### Computed maximum atomic spin moment, density of states near the Fermi level, density and lattice parameter b across crystals of space group Pmm2 that contain bromine

We report here the maximum atomic spin moment, density of states near the Fermi level, density and lattice parameter b of 8 crystals of space group Pmm2 that contain bromine. Each value comes from a rev-vdW-DF2 calculation run in VASP.

```
crystal     max. spin moment of an atom (μB)  DOS within 0.2 eV of the Fermi level (states/eV per atom)  density (g/cm³)   b (Å)
Ni2SBr2O                                 0.4                                                      0.478             4.87  4.2700
Cr2BiIBr2                                3.4                                                      0.468             6.09  5.7842
Cr2AsIBr2                                3.2                                                      0.330             5.14  5.4444
TiMnS2Br2                                3.7                                                      0.625             4.15  4.8430
Cr2PIBr2                                 3.2                                                      0.317             4.78  5.3630
Cr2SbIBr2                                3.4                                                      0.493             5.34  5.6561
CrBiS2Br2                                3.0                                                      0.245             5.02  5.1734
TiMnSe2Br2                               3.9                                                      0.471             4.91  5.1638
```

The highest density in the table belongs to Cr2BiIBr2, at 6.09 g/cm³, and the lowest to TiMnS2Br2, at 4.15 g/cm³. There is a general tendency for the density to be higher in crystals whose lattice parameter b is larger. An exception is found in Cr2PIBr2 and TiMnSe2Br2. The lattice parameter b is 5.3630 Å for Cr2PIBr2 and 5.1638 Å for TiMnSe2Br2, so Cr2PIBr2 has the larger lattice parameter b, while its density, 4.78 g/cm³, is lower than that of TiMnSe2Br2, 4.91 g/cm³. The series Cr2PIBr2 4.78 g/cm³, Cr2AsIBr2 5.14 g/cm³, Cr2SbIBr2 5.34 g/cm³, Cr2BiIBr2 6.09 g/cm³ replaces one element by the next one down the same group, and the density increases with every step. The 5 crystals that contain chromium have a mean density of 5.27 g/cm³, the others one of 4.64 g/cm³.